Computed band gaps for crystals of space group R-3

The table below lists band gaps for 11 crystals of space group R-3, calculated with HSE06@PBE in GPAW 26.7.0. Geometries come from an earlier relaxation with r2SCAN. Mean atomic mass is fixed by composition and is listed for reference, not as a result.

| crystal | mean atomic mass (u) | band gap (eV) |
|---|---|---|
| BiSbO3 | 76 | 3.270 |
| AlInS3 | 48 | 2.369 |
| Ga2S3 | 47 | 1.237 |
| La4ZrSi2O12 | 47 | 6.242 |
| ZnSnO3 | 46 | 3.316 |
| CsSbF6 | 46 | 7.843 |
| CaSnO3 | 41 | 4.738 |
| Y3AlO6 | 39 | 6.190 |
| AlInO3 | 38 | 4.270 |
| RbAsF6 | 34 | 8.178 |
| KAsF6 | 29 | 8.067 |

There is an inverse tendency between band gap and mean atomic mass. Where the band gap is larger, the mean atomic mass is mostly lower. The tendency breaks for CsSbF6 and AlInO3. Although the band gap of CsSbF6 (7.843 eV) is larger than that of AlInO3 (4.270 eV), the mean atomic mass of CsSbF6 (46 u) is higher than that of AlInO3 (38 u). The band gap of BiSbO3 (3.270 eV) is close to that of ZnSnO3 (3.316 eV). Their mean atomic mass values, 76 u and 46 u, are not.